Maximum shift of a host atom and gap between filled and empty levels of oxygen vacancies in crystals that contain oxygen

The following table holds calculated maximum shift of a host atom and gap between filled and empty levels for 14 oxygen vacancies in crystals that contain oxygen. The unnamed code was used with r2SCAN for all of them.

```
crystal     crystal structure                                                     defect  max. shift of a host atom (Å)  gap between filled and empty levels (eV)
Mg2Zn5O7                  R3m                  O vacancy (site 1 of 7), cell of 41 atoms                           0.30                                     1.062
BaAl2B2O7                 R32                  O vacancy (2-fold site), cell of 47 atoms                           0.32                                     3.847
KBa4Sb3O               I4/mcm                                O vacancy, cell of 35 atoms                           0.33                                     0.000
MoPbO4                 I4_1/a                                O vacancy, cell of 23 atoms                           0.73                                     0.497
Mg2V2O7                  C2/m                  O vacancy (2-fold site), cell of 32 atoms                           0.43                                     1.005
MgZnSiO4                 Imma  O vacancy (next to 1 Mg, 2 Si and 1 Zn), cell of 27 atoms                           0.71                                     2.532
MgCo2O4                spinel                                O vacancy, cell of 27 atoms                           0.12                                     1.460
Ta2O5                      Cm                O vacancy (site 11 of 11), cell of 41 atoms                           0.20                                     1.570
Mg4ZnCdO6                  Pm        O vacancy (next to 5 Mg and 1 Zn), cell of 23 atoms                           0.54                                     1.987
Sr2GaSbO6                I4/m                  O vacancy (4-fold site), cell of 39 atoms                           0.22                                     1.931
Zn3Al2SnO8                 Cm                  O vacancy (site 8 of 8), cell of 27 atoms                           0.28                                     1.869
La2O3                   P-3m1                  O vacancy (6-fold site), cell of 29 atoms                           0.07                                     0.691
ZrTi2Pb3O9               Pmm2                  O vacancy (site 2 of 6), cell of 29 atoms                           0.22                                     0.609
ZnO                  wurtzite                                O vacancy, cell of 35 atoms                           0.23                                     2.040
```

For these crystals, knowing the gap between filled and empty levels does not help to guess the maximum shift of a host atom. The maximum shift of a host atom ranges from 0.07 Å for the O vacancy in La2O3 to 0.73 Å for the O vacancy in MoPbO4.